Results for crystals of three elements: formation energy, density, minimum direct gap and mean nearest-neighbour distance

In this table you will find 8 crystals of three elements. I computed their formation energy, density, minimum direct gap and mean nearest-neighbour distance with AM05, running SIESTA.

| crystal | formation energy (eV/atom) | density (g/cm³) | minimum direct gap (eV) | mean nearest-neighbour distance (Å) |
|---|---|---|---|---|
| Si3CO8 (P3m1) | -2.12 | 2.0 | 4.7 | 1.5099 |
| ZrNF (half-Heusler) | -2.48 | 6.0 | 3.7 | 2.2387 |
| AlGa2N3 (R3) | -0.96 | 5.2 | 2.6 | 1.9205 |
| NbGaO4 (I-4m2) | -2.35 | 5.1 | 2.0 | 1.9726 |
| Mg3ZnS4 (P4/mmm) | -1.20 | 3.2 | 1.7 | 2.5580 |
| Cd2SeS (Pmn2_1) | -0.59 | 5.2 | 0.9 | 2.5643 |
| Cd4Se3S (P3m1) | -0.57 | 5.4 | 0.8 | 2.6063 |
| MgCd2S3 (Immm) | -0.83 | 5.0 | 0.7 | 2.6582 |

I find the largest mean nearest-neighbour distance for MgCd2S3, at 2.6582 Å, and the smallest for Si3CO8, at 1.5099 Å. If I compare two crystals from the table, the one with the larger minimum direct gap more often than not has the smaller mean nearest-neighbour distance. I would point to ZrNF and AlGa2N3 as a case that goes against this. Although ZrNF has the larger minimum direct gap (3.7 eV, compared with 2.6 eV), its mean nearest-neighbour distance (2.2387 Å) is larger than that of AlGa2N3 (1.9205 Å).